Calculations with PBEsol in VASP 6.6.1 gave the work function and density of states near the Fermi level of 12 films that contain boron. These values are collected in the table. Before these calculations, the structures had been relaxed with PBE.

| crystal | crystal structure | film | work function (eV) | DOS within 0.2 eV of the Fermi level (states/eV per atom) |
|---|---|---|---|---|
| Ta7Mo2B6(100) | – | 9 Å, Mo at the surface | 4.47 | 0.598 |
| ScBeBC2(110) | – | 9 Å, Be at the surface | 5.55 | 0.437 |
| Sc2BC2(110) | – | 9 Å, Sc at the surface | 3.37 | 0.315 |
| Nb2BP(11-20) | P6_3/mmc | 8.4 Å | 4.13 | 0.601 |
| NiB(001) | Cmcm | 7.5 Å | 5.21 | 0.372 |
| FeCoB2(100) | Pmn2_1 | 9.0 Å | 5.11 | 0.625 |
| LiBC5(010) | Amm2 | 3.8 Å | 5.68 | 0.167 |
| Be2B(111) | – | 11 Å, Be at the surface | 4.60 | 0.318 |
| LiScBC2(110) | – | 9 Å, Li at the surface | 4.81 | 0.375 |
| Co2MoB4(001) | Immm | 18.6 Å | 5.11 | 0.363 |
| Ta3B2(100) | – | 9 Å, Ta at the surface | 4.26 | 0.527 |
| YCo2B2(101) | I4/mmm | 13.3 Å | 4.88 | 0.469 |

The density of states near the Fermi level is highest for FeCoB2(100) and lowest for LiBC5(010). The values are 0.625 states/eV per atom and 0.167 states/eV per atom. Knowing the work function of a crystal in this table says little about its density of states near the Fermi level. Split the table in two. The 4 crystals that contain carbon average 0.324 states/eV per atom in density of states near the Fermi level. The others average 0.484 states/eV per atom.